**Crystals of three elements: mean nearest-neighbour distance and formation energy**

The table lists the mean nearest-neighbour distance and formation energy of 9 crystals of three elements, which we calculate with PET-OMat-S in UPET. The formula alone fixes the mean atomic mass, so the calculations do not affect it.

| crystal | structure | mean nearest-neighbour distance (Å) | mean atomic mass (u) | formation energy (eV/atom) |
|---|---|---|---|---|
| Sc4InN5 | C2/m | 2.236 | 36.47 | −1.5055 |
| Zr2CN | P-3m1 | 2.322 | 52.12 | −1.2548 |
| ZrRu2Sn | Heusler | 2.802 | 103.02 | −0.5731 |
| ZrWS8 | P422 | 2.237 | 53.15 | −0.5292 |
| Zr2Si3Pb | C2/m | 2.620 | 78.98 | −0.4256 |
| Li2HgBi | F-43m | 3.109 | 105.86 | −0.2562 |
| Al2AgAu | P-1 | 2.642 | 89.70 | −0.2308 |
| VWSi4 | Amm2 | 2.541 | 57.85 | −0.1930 |
| Ti3NbMo4 | P4/mmm | 2.754 | 77.54 | −0.0497 |

- Li2HgBi shows the largest mean nearest-neighbour distance in the table (3.109 Å), while Sc4InN5 shows the smallest (2.236 Å).
- Where the mean atomic mass is higher, the mean nearest-neighbour distance is usually larger too.
- An exception is ZrWS8, whose mean atomic mass of 53.15 u is higher than that of Zr2CN (52.12 u), while its mean nearest-neighbour distance, 2.237 Å, is smaller than that of Zr2CN, 2.322 Å.